# Worked example: defect formation energy and maximum gap near the Fermi level of potassium vacancies

Here the defect formation energy and maximum gap near the Fermi level of 13 potassium vacancies are shown. Each value was calculated in VASP 6.6.1, with r2SCAN as the method.

| crystal | crystal structure | defect | defect formation energy (eV) | max. gap near the Fermi level (eV) |
|---|---|---|---|---|
| K2PO3F | Pnma | K vacancy (7-fold site), cell of 27 atoms | 5.553 | 5.43 |
| K2TaNbO6 | Cm | K vacancy (site 1 of 2), cell of 29 atoms | 4.971 | 2.63 |
| K3TaO8 | I-42m | K vacancy (4-fold site), cell of 23 atoms | 4.643 | 3.81 |
| K2PtCl4 | P4/mmm | K vacancy, cell of 27 atoms | 4.599 | 2.11 |
| KH | rock salt | K vacancy, cell of 31 atoms | 3.502 | 3.89 |
| KNiPS4 | P4_2/mnm | K vacancy, cell of 27 atoms | 3.489 | 1.05 |
| KFeSe2 | C2/c | K vacancy, cell of 31 atoms | 3.284 | 0.96 |
| K2Te | antifluorite | K vacancy, cell of 23 atoms | 3.028 | 2.53 |
| KZn4As3 | P4/mmm | K vacancy, cell of 31 atoms | 2.232 | 0.37 |
| K2O | antifluorite | K vacancy, cell of 47 atoms | 1.922 | 2.25 |
| KMgBi | P4/nmm | K vacancy, cell of 23 atoms | 1.898 | 1.03 |
| KCrO2 | C2/m | K vacancy, cell of 31 atoms | 1.345 | 2.38 |
| K2Ga3 | I4/mmm | K vacancy (16-fold site), cell of 29 atoms | 0.712 | 0.52 |

A larger maximum gap near the Fermi level mostly goes with a higher defect formation energy in this table, but not in every case. The trend does not hold everywhere. Compared with the K vacancy in KFeSe2, the K vacancy in KCrO2 has a larger maximum gap near the Fermi level (2.38 eV against 0.96 eV), but its defect formation energy is lower (1.345 eV against 3.284 eV). The highest defect formation energy in the table is found for the K vacancy in K2PO3F (5.553 eV), and the lowest defect formation energy for the K vacancy in K2Ga3 (0.712 eV). Only neutral defects are treated, and each energy is given relative to the pure elements with which atoms are exchanged.